Below are ionisation energy, electron affinity and band gap for 8 films that contain potassium. All numbers come from our own HSE06@PBE calculations in GPAW 26.7.0. Before these calculations, another method, PBE, relaxes the crystal structures.

```
crystal         crystal structure    film  ionisation energy (eV)  electron affinity (eV)  band gap (eV)
K4ZnP2(11-20)                R-3m  14.1 Å                   3.211                     2.2            1.1
KBr(001)                rock salt  10.1 Å                   6.751                     1.4            5.4
K3BrCl2(11-20)              P-6m2   6.7 Å                   6.519                     1.5            5.1
KF(001)                 rock salt  10.8 Å                   7.785                     0.7            7.1
K2NaAlAs2(010)               Ibam  15.1 Å                   2.394                     1.1            1.3
KSbSe2(001)                  P2/c   6.3 Å                   5.312                     3.6            1.7
KYS2(11-20)                  R-3m   8.1 Å                   5.401                     1.7            3.7
CsKTe3(110)                Cmc2_1  20.8 Å                   4.748                     3.7            1.1
```

The table shows the band gap mostly running against the electron affinity: larger electron affinity, smaller band gap. Compare K3BrCl2(11-20) with K2NaAlAs2(010): the electron affinity of K3BrCl2(11-20) is larger (1.5 eV against 1.1 eV), and still its band gap is larger, at 5.1 eV against 1.3 eV. The electron affinity spans from 0.7 eV for KF(001) to 3.7 eV for CsKTe3(110).